Calculated effective electron mass and band gap, crystals of space group R3m

This table holds effective electron mass and band gap of 10 crystals of space group R3m. None of it is measured. I calculated everything with AM05 in SIESTA 5.4.2. Before computing the values, I relaxed the structures with PBEsol.

```
crystal,electron mass (mₑ),band gap (eV)
Al2GaIn2As5,0.040,0.31
Zn5Te2Se2S,0.110,0.62
VTlC2,0.207,0.32
SiGe,0.257,0.53
YSc3InN5,0.350,0.44
SiC,0.387,1.86
VGaC2,0.563,0.53
VAlC2,0.677,0.83
VInC2,0.723,0.62
ZrTiPb2O6,1.149,2.57
```

Where the effective electron mass is larger, the band gap is mostly larger as well. One exception: YSc3InN5 has a larger effective electron mass than Zn5Te2Se2S, 0.350 mₑ against 0.110 mₑ, but its band gap is smaller, 0.44 eV against 0.62 eV. The band gap is largest for ZrTiPb2O6, with 2.57 eV, and smallest for Al2GaIn2As5, with 0.31 eV. Replacing one element by the next in its group gives no steady trend in the band gap: VAlC2 0.83 eV, VGaC2 0.53 eV, VInC2 0.62 eV, VTlC2 0.32 eV.

Measured band gaps are usually larger than those from AM05.